### Energy above the bulk, ionisation energy and band gap of sheets that contain nitrogen

The table lists 12 sheets that contain nitrogen. For each, it gives the energy above the bulk, ionisation energy and band gap. All values were calculated with rev-vdW-DF2 in Quantum ESPRESSO.

```
crystal,form,energy above the bulk (J/m²),ionisation energy (eV),band gap (eV)
Ge2IN,2 layers,0.324,5.260,0.84
B3P2N,single layer,0.384,4.540,0.92
Ge2NCl,2 layers,0.292,5.768,0.96
FeTe2C2N2,single layer,0.257,4.621,0.97
Ge2BrN,single layer,0.266,5.605,1.10
AsN,2 layers,0.371,5.098,1.52
AlPN2,single layer,0.275,6.139,1.72
MoSiH4N2,single layer,0.234,6.504,1.79
ZrNCl,2 layers,0.239,6.790,1.82
InB2N3,3 layers,0.433,5.624,2.08
LiH2NO3,2 layers,0.617,5.840,2.51
SnH4N2F2,2 layers,0.477,6.187,3.26
```

ZrNCl has the highest ionisation energy in the table, at 6.790 eV. B3P2N has the lowest, at 4.540 eV. The ionisation energy tends to follow the band gap. Crystals whose band gap is larger mostly have an ionisation energy that is higher. Not every pair fits. AsN has the larger band gap, 1.52 eV compared with 0.96 eV for Ge2NCl. Its ionisation energy, 5.098 eV, is lower than the 5.768 eV of Ge2NCl.